Below are calculated values of the density, minimum direct gap and volume per atom for 6 crystals that contain aluminium. The method throughout was BLYP+D3(BJ), run in SIESTA.

| crystal | density (g/cm³) | minimum direct gap (eV) | volume per atom (Å³) |
|---|---|---|---|
| AlSe (P6_3mc) | 3.574 | 1.94 | 24.616 |
| Al2Ga2SbAs3 (Amm2) | 4.576 | 0.43 | 24.490 |
| AlGa3TlP5 (R3m) | 4.509 | 0.40 | 21.926 |
| AlP (zinc blende) | 2.349 | 3.73 | 20.483 |
| AlGa5N6 (Cm) | 5.524 | 2.21 | 11.513 |
| Al2O3 (R-3c) | 3.904 | 6.19 | 8.675 |

Minimum direct gap runs from 0.40 eV for AlGa3TlP5 up to 6.19 eV for Al2O3. Minimum direct gap and volume per atom broadly run against each other here: a larger minimum direct gap usually comes with a smaller volume per atom. It does not hold for AlSe against AlGa3TlP5: minimum direct gap 1.94 eV against 0.40 eV, but volume per atom 24.616 Å³ against 21.926 Å³, so the volume per atom of AlSe is larger. Splitting the table, the 3 crystals that contain gallium average 1.01 eV in minimum direct gap, and the rest average 3.95 eV.